# Calculated distance to the site's neighbours and substitution energy of mercury-doped crystals that contain aluminium

The table below lists the distance to the site's neighbours and substitution energy of 16 mercury-doped crystals that contain aluminium, all of which I calculated with PET-OMat-S in UPET 0.3.1.

```
crystal	crystal structure	defect	mean distance to neighbours (Å)	substitution energy (eV)
NaZrAl4	Pm	Hg-doped, cell of 24 atoms	3.10	0.219
BaMg2Al2	Cm	Hg-doped, cell of 30 atoms	2.92	-0.389
Ti2NbAl9	C2/m	Hg-doped, cell of 24 atoms	2.89	1.382
TaNbAl6	P4/mmm	Hg-doped, cell of 32 atoms	2.89	1.523
TiAl3	I4/mmm	Hg-doped, cell of 36 atoms	2.87	0.967
Al2TeSe	–	Hg-doped, sheet, cell of 36 atoms	2.83	0.728
NbAl2Ni	I-4m2	Hg-doped, cell of 36 atoms	2.82	1.717
Al4NiCu	P3m1	Hg-doped, cell of 24 atoms	2.71	1.249
Al5SbAs4	R3m	Hg-doped, cell of 40 atoms	2.67	1.354
ScAlCl6	R-3	Hg-doped, cell of 32 atoms	2.64	4.573
AlGa2As2P	I-4m2	Hg-doped, cell of 30 atoms	2.62	1.744
AlFe3	Fm-3m	Hg-doped, cell of 32 atoms	2.59	2.502
AlInP2	R3m	Hg-doped, cell of 28 atoms	2.54	1.311
AlInCu2O4	C2/m	Hg-doped, cell of 32 atoms	2.40	6.412
AlGa2N3	P6_3mc	Hg-doped, cell of 36 atoms	2.25	4.713
Al2GaN3	Cmc2_1	Hg-doped, cell of 24 atoms	2.21	5.032
```

Of all the crystals in the table, Hg-doped NaZrAl4 has the largest distance to the site's neighbours (3.10 Å) and Hg-doped Al2GaN3 the smallest (2.21 Å). Crystals with a higher substitution energy mostly have a smaller distance to the site's neighbours, though this is a tendency and not a strict rule. For Hg-doped TaNbAl6 and Hg-doped Al4NiCu, the relation is reversed. The substitution energy of Hg-doped TaNbAl6 is higher (1.523 eV against 1.249 eV), but its distance to the site's neighbours is larger (2.89 Å against 2.71 Å). I split the table into the 3 crystals that contain gallium and the rest. The first group has a mean distance to the site's neighbours of 2.36 Å, the second one of 2.76 Å.